**Substitution energy and distance to the site's neighbours in phosphorus-doped crystals that contain sulfur**

Here we compare 18 phosphorus-doped crystals that contain sulfur. We calculate their substitution energy and distance to the site's neighbours with PBEsol, using VASP.

<table>
<tr><th>crystal</th><th>crystal structure</th><th>defect</th><th>substitution energy (eV)</th><th>mean distance to neighbours (Å)</th></tr>
<tr><td>Te2S</td><td>C2</td><td>P-doped, cell of 24 atoms</td><td>0.4</td><td>2.10</td></tr>
<tr><td>Co9S8</td><td>Fm-3m</td><td>P-doped, cell of 34 atoms</td><td>0.1</td><td>2.21</td></tr>
<tr><td>Zn3SeS2</td><td>C222_1</td><td>P-doped, cell of 24 atoms</td><td>2.1</td><td>2.31</td></tr>
<tr><td>CuAgS</td><td>Pnma</td><td>P-doped, cell of 24 atoms</td><td>0.5</td><td>2.33</td></tr>
<tr><td>TiSn3Se4S4</td><td>Cm</td><td>P-doped, cell of 24 atoms</td><td>1.5</td><td>2.39</td></tr>
<tr><td>MnS</td><td>R-3m</td><td>P-doped, cell of 28 atoms</td><td>1.3</td><td>2.39</td></tr>
<tr><td>InCo3SnS2</td><td>R-3m</td><td>P-doped, cell of 28 atoms</td><td>0.8</td><td>2.43</td></tr>
<tr><td>TaS2</td><td>–</td><td>P-doped, sheet, cell of 36 atoms</td><td>1.5</td><td>2.46</td></tr>
<tr><td>Hg5TeS4</td><td>I-4m2</td><td>P-doped, cell of 50 atoms</td><td>0.8</td><td>2.46</td></tr>
<tr><td>Cd2HgTeS2</td><td>P3m1</td><td>P-doped, cell of 24 atoms</td><td>1.3</td><td>2.46</td></tr>
<tr><td>Hg2TeS</td><td>R3m</td><td>P-doped, cell of 28 atoms</td><td>0.7</td><td>2.47</td></tr>
<tr><td>Hf3Te2Se2S2</td><td>–</td><td>P-doped, sheet, cell of 27 atoms</td><td>0.7</td><td>2.50</td></tr>
<tr><td>Sn3Se2S4</td><td>–</td><td>P-doped, sheet, cell of 27 atoms</td><td>2.1</td><td>2.61</td></tr>
<tr><td>Sb2TeSeS</td><td>P-1</td><td>P-doped, cell of 30 atoms</td><td>1.0</td><td>2.63</td></tr>
<tr><td>MgCd3S4</td><td>P2_1/m</td><td>P-doped, cell of 32 atoms</td><td>2.0</td><td>2.68</td></tr>
<tr><td>Ba2Ag2CS</td><td>P-6m2</td><td>P-doped, cell of 24 atoms</td><td>-4.1</td><td>2.68</td></tr>
<tr><td>Cd3Se2S</td><td>P-3m1</td><td>P-doped, cell of 24 atoms</td><td>1.8</td><td>2.69</td></tr>
<tr><td>Ge2SnSe2S</td><td>P3m1</td><td>P-doped, cell of 24 atoms</td><td>0.9</td><td>2.72</td></tr>
</table>

In this table, the substitution energy and the distance to the site's neighbours show no clear relation. All defects here carry no charge. We compute their energies for atoms exchanged with the pure elements.